## Crystals of space group P6_3/mmc and their elastic constant C11 and shear modulus

Here we collect 17 crystals of space group P6_3/mmc. For each one the table gives the elastic constant C11 and shear modulus, calculated with PBEsol using the unnamed plane-wave code.

<table>
<tr><th>crystal</th><th>C11 (GPa)</th><th>shear modulus (GPa)</th></tr>
<tr><td>LiNbF3</td><td>56.43</td><td>6.74</td></tr>
<tr><td>La</td><td>55.16</td><td>19.39</td></tr>
<tr><td>Sn</td><td>75.45</td><td>22.71</td></tr>
<tr><td>Zr2TiN</td><td>256.79</td><td>69.99</td></tr>
<tr><td>Al2GeC</td><td>283.85</td><td>74.39</td></tr>
<tr><td>Ti2RuC</td><td>380.89</td><td>77.21</td></tr>
<tr><td>Hf2SN2</td><td>296.61</td><td>78.46</td></tr>
<tr><td>Nb2RuC</td><td>390.65</td><td>86.15</td></tr>
<tr><td>Hf2InN</td><td>286.58</td><td>96.69</td></tr>
<tr><td>Zr2AlC</td><td>274.66</td><td>96.92</td></tr>
<tr><td>Zr2AlN</td><td>281.10</td><td>100.84</td></tr>
<tr><td>Hf2GaC</td><td>309.55</td><td>107.68</td></tr>
<tr><td>Ta2Al3Rh</td><td>322.95</td><td>109.81</td></tr>
<tr><td>Mo3SiC2</td><td>400.18</td><td>123.42</td></tr>
<tr><td>Ti2SiN</td><td>313.81</td><td>123.97</td></tr>
<tr><td>Ti2Al3C4</td><td>416.24</td><td>149.44</td></tr>
<tr><td>MgWN2</td><td>608.79</td><td>207.28</td></tr>
</table>

Crystals with a higher elastic constant C11 tend to have a higher shear modulus as well, though not in every case. An example that breaks the pattern: Ti2RuC (elastic constant C11 380.89 GPa, shear modulus 77.21 GPa) and Zr2AlN (elastic constant C11 281.10 GPa, shear modulus 100.84 GPa). Although the elastic constant C11 of Ti2RuC is higher, its shear modulus is lower. The highest shear modulus in the table belongs to MgWN2 (207.28 GPa). The lowest shear modulus belongs to LiNbF3 (6.74 GPa).